Table of formation energy, transverse speed of sound and Poisson's ratio: crystals that contain bromine

I used SevenNet with SevenNet-l3i5 to calculate the formation energy, transverse speed of sound and Poisson's ratio of the 7 crystals that contain bromine in this table.

\begin{tabular}{lrrr}
\hline
crystal & formation energy (eV/atom) & transverse speed of sound (km/s) & Poisson's ratio \\
\hline
Cs2AgPBr6 (P4/mmm) & -0.98 & 1.6 & 0.2741 \\
Ba2AsPBr2 (P1) & -1.02 & 1.5 & 0.3505 \\
HfTiBr6 (Fm-3m) & -1.26 & 2.1 & 0.2910 \\
CsPbBrCl2 (P4/mmm) & -1.51 & 1.4 & 0.3142 \\
CsK3Br4 (Im-3m) & -1.78 & 1.4 & 0.3061 \\
Cs2Rb3KBr6 (Cmmm) & -1.80 & 1.3 & 0.3134 \\
Cs3KBr4 (Im-3m) & -1.81 & 1.3 & 0.3054 \\
\hline
\end{tabular}

As a rule in this table, a higher formation energy goes together with a higher transverse speed of sound. Cs2AgPBr6 and HfTiBr6 go against this. Cs2AgPBr6 has the higher formation energy of the two, -0.98 eV/atom compared with -1.26 eV/atom, but its transverse speed of sound, 1.6 km/s, is lower than the 2.1 km/s of HfTiBr6. I get the highest formation energy for Cs2AgPBr6, at -0.98 eV/atom, and the lowest formation energy for Cs3KBr4, at -1.81 eV/atom.